Listed are 16 crystals of space group P4/nmm together with their mean nearest-neighbour distance and Fermi velocity. The values were calculated in SIESTA 5.4.2 with LDA.

```
crystal  mean nearest-neighbour distance (Å)  mean Fermi velocity (×10⁵ m/s)
TaMo                                    2.73                           7.459
InBi                                    3.10                           6.762
GaSb                                    2.99                           9.091
AlCu                                    2.47                           9.786
NiRu                                    2.49                           3.609
IrRu                                    2.66                           6.619
FeS                                     2.14                           3.161
CuMo                                    2.53                           4.134
PdRu                                    2.62                           4.734
RhRu                                    2.64                           5.642
CuW                                     2.54                           4.108
TaPd                                    2.66                           4.470
TiAu                                    2.68                           4.423
CoSe                                    2.29                           2.409
HfAg                                    2.82                           5.127
MnS                                     2.21                           2.514
```

The Fermi velocity ranges from 2.409 ×10⁵ m/s for CoSe to 9.786 ×10⁵ m/s for AlCu. Taken as a whole, the data suggest that a higher Fermi velocity is usually accompanied by a larger mean nearest-neighbour distance. AlCu and TiAu illustrate that the relation is not strict: AlCu has the higher Fermi velocity of the two (9.786 ×10⁵ m/s against 4.423 ×10⁵ m/s), yet the smaller mean nearest-neighbour distance (2.47 Å against 2.68 Å).